**The minimum direct gap and mean nearest-neighbour distance of crystals that contain nitrogen**

The table below lists the minimum direct gap and mean nearest-neighbour distance of 8 crystals that contain nitrogen, all calculated with PBE in Quantum ESPRESSO.

```
crystal   structure  minimum direct gap (eV)  mean nearest-neighbour distance (Å)
Sc3InN4        Pmmm                    0.753                                 2.26
NaNbN2         R-3m                    1.312                                 2.22
RbTiCuN2      P-4m2                    1.183                                 2.22
Ga3AlN4        R-3m                    1.436                                 2.10
TaNO         P2_1/c                    2.220                                 2.03
Ge3Sn3N8        P-6                    0.589                                 1.91
HfSiGeN4         Cm                    1.599                                 1.85
B2PN          P-4m2                    0.501                                 1.74
```

The largest minimum direct gap belongs to TaNO (2.220 eV), while B2PN has the smallest (0.501 eV). Knowing the minimum direct gap of a crystal here tells us little about its mean nearest-neighbour distance.